In the table below are the band gap, volume per atom and formation energy of 10 crystals that contain potassium. These values were not taken from elsewhere but calculated by us with optB88-vdW in SIESTA.

\begin{tabular}{lrrrr}
\hline
crystal & structure & band gap (eV) & volume per atom (Å³) & formation energy (eV/atom) \\
\hline
KHgBr3 & cubic perovskite & 0.0 & 34.564 & -1.350 \\
KCuCl3 & cubic perovskite & 0.0 & 22.911 & -1.386 \\
K4Bi2O5 & Amm2 & 0.0 & 22.108 & -1.503 \\
RbKS3 & Cmc2\_1 & 1.2 & 28.182 & -1.160 \\
KLaHfTiO6 & Pm & 2.2 & 13.116 & -3.644 \\
K2MgI4 & I4/mmm & 2.3 & 40.475 & -1.813 \\
KLaZr2O6 & P4/mmm & 3.0 & 14.274 & -3.666 \\
KLaHf2O6 & Pmm2 & 3.5 & 14.009 & -3.738 \\
KLiTaNbO6 & C2 & 3.6 & 13.826 & -2.891 \\
K2MgCl4 & I4/mmm & 5.0 & 26.797 & -2.429 \\
\hline
\end{tabular}

Of all the entries, RbKS3 shows the highest formation energy, namely -1.160 eV/atom, and KLaHf2O6 the lowest, namely -3.738 eV/atom. In most cases, the crystals whose formation energy is higher are also those whose volume per atom is larger. The comparison between KCuCl3 and K2MgI4 runs the other way. Although the formation energy of KCuCl3 is higher, at -1.386 eV/atom against -1.813 eV/atom, its volume per atom is smaller, at 22.911 Å³ against 40.475 Å³. Taking the mean formation energy separately, we obtain -3.683 eV/atom for the 3 crystals that contain lanthanum and -1.790 eV/atom for all others.

It should be kept in mind that these calculations say nothing about whether every crystal listed can be synthesised, and some are known only from theory.